Using VASP 6.6.1 with rVV10, the maximum atomic spin moment and density of states near the Fermi level were calculated for 7 crystals of space group P4/mmm. The table below shows what came out. Before these calculations, the crystal structures had been relaxed with PBE. The mean atomic mass is given for reference. It follows from the formula and is not something the calculations produce.

```
crystal	mean atomic mass (u)	max. spin moment of an atom (μB)	DOS within 0.2 eV of the Fermi level (states/eV per atom)
Sr2Fe2O5	41	3.22	0.32
FeNi	57	2.59	0.65
Zn2FePd	73	2.31	0.50
Sr2Co2O5	41	2.13	0.64
CoPt	127	1.85	1.11
Sr2Ni2O5	41	1.14	0.90
TiNbPb2O6	65	0.05	0.26
```

Among these crystals, the density of states near the Fermi level is highest for CoPt, where it reaches 1.11 states/eV per atom. It is lowest for TiNbPb2O6, at 0.26 states/eV per atom. If we compare the mean atomic mass with the density of states near the Fermi level, no clear pattern appears. Knowing one of them here does not tell us much about the other.